# Calculated surface energy, density of states near the Fermi level and work function for films that contain germanium

Below are 12 films that contain germanium. For each, the table gives surface energy, density of states near the Fermi level and work function, calculated with PBEsol in Quantum ESPRESSO.

```
crystal            crystal structure    film  surface energy (J/m²)  DOS within 0.2 eV of the Fermi level (states/eV per atom)  work function (eV)
CoNiGe2(010)                  Pmn2_1  10.5 Å                   2.44                                                      0.803                 4.7
Be2GaCo4Ge(11-20)               R-3m   5.8 Å                   2.41                                                      0.926                 5.0
Hf2Ge(101)                    I4/mcm   8.2 Å                   2.20                                                      0.725                 3.7
Mn3Ge(111)                Cu3Au type   6.2 Å                   2.10                                                      1.398                 4.7
RhGe(001)                       Pnma  12.9 Å                   1.82                                                      0.430                 4.6
TiSiGe(010)                     C2/c   8.4 Å                   1.70                                                      0.576                 4.5
Ti2WGe6(001)                    C222  20.1 Å                   1.68                                                      0.521                 4.0
ScAuGe(10-10)                 P6_3mc   3.7 Å                   1.60                                                      1.155                 4.6
Si3GeC2(100)                   I-4m2   6.5 Å                   1.37                                                      0.200                 4.5
CuIrGe2(010)                    Pnnm  13.1 Å                   1.34                                                      0.481                 4.5
Si4GeC(010)                     Imm2   7.2 Å                   1.16                                                      0.236                 4.9
AgIrGe2(100)                  Pmn2_1   7.4 Å                   1.01                                                      0.379                 4.3
```

Compare the two ends. Mn3Ge(111) shows the highest density of states near the Fermi level, 1.398 states/eV per atom. Si3GeC2(100) shows the lowest density of states near the Fermi level, 0.200 states/eV per atom. Look at surface energy and density of states near the Fermi level side by side. A higher surface energy usually comes with a higher density of states near the Fermi level.

Take CoNiGe2(010) and Mn3Ge(111). CoNiGe2(010) has the higher surface energy, 2.44 J/m² against 2.10 J/m². But its density of states near the Fermi level is lower, 0.803 states/eV per atom against 1.398 states/eV per atom. Hf2Ge(101) and ScAuGe(10-10) also break the pattern. Hf2Ge(101) has the higher surface energy, 2.20 J/m² against 1.60 J/m². Yet its density of states near the Fermi level is lower: 0.725 states/eV per atom against 1.155 states/eV per atom.